Band gaps of crystals that contain gallium

The table below lists the band gaps of 13 crystals that contain gallium, calculated with HSE06@PBE in GPAW. The structures themselves were relaxed with PBE+D3(BJ), not with the method used for the values. The mean atomic mass column needs no calculation of the crystal. The formula fixes it.

```
crystal         structure  band gap (eV)  mean atomic mass (u)
GaIn5Te2Se4            Cm          0.552                101.24
GaInTe2               R3m          0.585                109.94
Al4Ga2Tl6Se9S3         Cm          1.080                 95.02
Ga2In4Se5S             Cm          1.132                 85.47
Ga8TeSe7             P3m1          1.195                 77.39
GaB5PN5              Amm2          1.498                 18.73
Al2GaInTeSe3           Cm          1.593                 75.38
Al3Ga5Se6S2          P3m1          1.662                 60.47
GaS                P6_3mc          2.224                 50.89
ZnGa2S4             P-42m          3.154                 47.58
Al2GaBN4             Pmm2          3.222                 23.82
LiGaNCl               R3m          3.650                 31.53
LiGaH4O4             P2/m          5.092                 14.47
```

Among these crystals, GaIn5Te2Se4 has the smallest band gap (0.552 eV) and LiGaH4O4 the largest (5.092 eV). There is a clear tendency in the table. Crystals whose band gap is larger usually have a mean atomic mass that is lower. An exception is GaS: its band gap is larger than that of GaB5PN5 (2.224 eV against 1.498 eV), yet its mean atomic mass is higher (50.89 u against 18.73 u). Mean band gap: 1.202 eV for the 6 crystals that contain selenium, 2.775 eV for all others.